# Work function and surface energy in a set of films that contain hafnium

The following table gives calculated values for the work function and surface energy of 15 films that contain hafnium. All values come from PBEsol calculations performed in Quantum ESPRESSO.

| crystal | crystal structure | film | work function (eV) | surface energy (J/m²) |
|---|---|---|---|---|
| HfSiO(100) | P4/nmm | 8.2 Å | 4.33 | 1.198 |
| Hf3Ge2(100) | P4/mbm | 7.1 Å | 3.98 | 2.375 |
| HfTiN2(10-10) | P-3m1 | 5.3 Å | 4.02 | 1.790 |
| HfMoN2(11-20) | P-6m2 | 8.9 Å | 3.98 | 1.682 |
| Hf2TiC3(010) | Immm | 9.0 Å | 4.24 | 1.901 |
| HfTi4N5(001) | Immm | 22.7 Å | 3.09 | 2.954 |
| HfWO4(100) | Pmmm | 7.6 Å | 3.53 | 1.597 |
| ZrHfAu4(100) | C2/m | 17.4 Å | 5.25 | 1.832 |
| HfTaO4(101) | P4/mmm | 8.6 Å | 3.30 | 1.096 |
| HfTiSi2(11-20) | R-3m | 3.8 Å | 4.50 | 2.168 |
| ZrHfC2(11-20) | R-3m | 8.2 Å | 3.69 | 3.710 |
| Hf2Ni3Si4(110) | Cmce | 9.6 Å | 4.51 | 2.178 |
| HfNbC2(10-10) | R-3m | 3.7 Å | 3.31 | 3.135 |
| HfTa2Nb2C5(010) | Cm | 8.9 Å | 3.60 | 1.768 |
| Zr5HfAgAu2(100) | Fmm2 | 6.9 Å | 3.88 | 1.852 |

The surface energy is highest for ZrHfC2(11-20), with 3.710 J/m², and lowest for HfTaO4(101), with 1.096 J/m². In these data the surface energy shows no consistent dependence on the work function. HfTaO4(101) and HfNbC2(10-10) have nearly the same work function, 3.30 eV and 3.31 eV, yet their surface energies differ clearly, at 1.096 J/m² and 3.135 J/m². Those 3 crystals in the table that contain oxygen average 1.297 J/m² in surface energy, while the others average 2.279 J/m².